## Films that contain mercury compared by surface energy, density of states near the Fermi level and mean nearest-neighbour distance

The following values of the surface energy, density of states near the Fermi level and mean nearest-neighbour distance refer to 13 films that contain mercury and were obtained from PBEsol calculations performed with Quantum ESPRESSO 7.5.

| crystal | crystal structure | film | surface energy (J/m²) | DOS within 0.2 eV of the Fermi level (states/eV per atom) | mean nearest-neighbour distance (Å) |
|---|---|---|---|---|---|
| HgTe(100) | I-4m2 | 11.8 Å | 0.18 | 0.32 | 2.995 |
| NaHg(001) | Cmcm | 5.1 Å | 0.30 | 0.39 | 3.048 |
| HgGeSb2(11-20) | R3m | 6.7 Å | 0.31 | 0.40 | 2.650 |
| ZnBeHg2(001) | P2_1 | 18.8 Å | 0.33 | 0.31 | 2.387 |
| InHg2(100) | I4/mmm | 9.2 Å | 0.44 | 0.35 | 3.134 |
| In2Hg(100) | I4/mmm | 8.6 Å | 0.48 | 0.43 | 3.136 |
| BaHgPb(001) | C2/m | 18.3 Å | 0.48 | 0.40 | 3.170 |
| CdNiHg2Pb2(11-20) | R-3m | 9.3 Å | 0.55 | 0.53 | 2.687 |
| Cd4HgO5(001) | I4/m | 4.7 Å | 0.65 | 0.21 | 2.331 |
| La2HgSi2Pb(010) | Imm2 | 4.6 Å | 0.70 | 0.54 | 2.758 |
| Ca3Hg2(100) | P4/mbm | 16.7 Å | 0.74 | 0.71 | 3.142 |
| LaHg2(11-20) | P6/mmm | 12.5 Å | 0.99 | 0.85 | 3.033 |
| ZnCu2Hg(110) | Pmmm | 4.3 Å | 1.02 | 0.43 | 2.583 |

The highest density of states near the Fermi level in the table belongs to LaHg2(11-20) (0.85 states/eV per atom), the lowest to Cd4HgO5(001) (0.21 states/eV per atom). The surface energy and the density of states near the Fermi level tend to increase together: where the surface energy is higher, the density of states near the Fermi level is mostly higher too. One departure from this pattern concerns Cd4HgO5(001) and HgGeSb2(11-20). The surface energy of Cd4HgO5(001) is higher (0.65 J/m² against 0.31 J/m²), while its density of states near the Fermi level is lower (0.21 states/eV per atom against 0.40 states/eV per atom).